**Calculated lattice parameter b, effective electron mass and lattice parameter a for crystals of space group P1 that contain oxygen**

So what's in the table: 7 crystals of space group P1 that contain oxygen, with lattice parameter b, effective electron mass and lattice parameter a for each, worked out using PBE in SIESTA.

```
crystal        b (Å)  electron mass (mₑ)  a (Å)
SiGeC2O8      6.2558                1.42  4.265
YInSiGeO7     5.6295                0.39  4.863
Na4MgZnSi2O8  5.5467                0.42  5.322
CaMgGe4O10    5.6288                0.31  5.385
Zn4AsPH2O10   5.7961                0.39  5.591
BaSr3In4O10   6.1989                0.28  5.970
Ba3SrIn4O10   6.2412                0.24  6.030
```

The range of effective electron mass runs from 0.24 mₑ for Ba3SrIn4O10 up to 1.42 mₑ for SiGeC2O8. Lattice parameter a and effective electron mass mostly pull in opposite directions in this table.

It doesn't hold for Na4MgZnSi2O8 compared with YInSiGeO7. Its lattice parameter a is larger (5.322 Å against 4.863 Å), yet its effective electron mass, at 0.42 mₑ, is larger than that of YInSiGeO7, at 0.39 mₑ. Averaged over the 3 crystals that contain silicon, effective electron mass comes to 0.74 mₑ. For all the others it's 0.30 mₑ.

Calculations like these don't tell us whether all of these crystals can actually be made. Some of them exist only on paper.